### Calculated elastic constant C12 and mean nearest-neighbour distance for crystals of space group P3m1 that contain nitrogen

This table gives calculated values of the elastic constant C12 and mean nearest-neighbour distance for 10 crystals of space group P3m1 that contain nitrogen, obtained with PET-OMat-S in UPET 0.3.1.

| crystal | C12 (GPa) | mean nearest-neighbour distance (Å) |
|---|---|---|
| Ga2B3SbN6 | 170.5 | 1.713 |
| TiTaCrN3 | 166.9 | 2.112 |
| NbCrN2 | 166.9 | 1.945 |
| HfTiNbN3 | 158.2 | 2.185 |
| TiTa2WC2N2 | 131.7 | 2.204 |
| AlGa2Sb2N | 119.8 | 2.313 |
| Sc2AlInN4 | 111.5 | 2.040 |
| YScInN3 | 99.4 | 2.333 |
| AlGa4B3As4N4 | 65.7 | 1.862 |
| Al3Ga4BAs4N4 | 61.2 | 1.972 |

Sorted by elastic constant C12, the crystals show no systematic order in mean nearest-neighbour distance. Among the 4 crystals that contain aluminium, the elastic constant C12 averages 89.5 GPa, and among the others it averages 148.9 GPa. Ga2B3SbN6 has the highest elastic constant C12 in the table (170.5 GPa). The lowest elastic constant C12 is found for Al3Ga4BAs4N4 (61.2 GPa).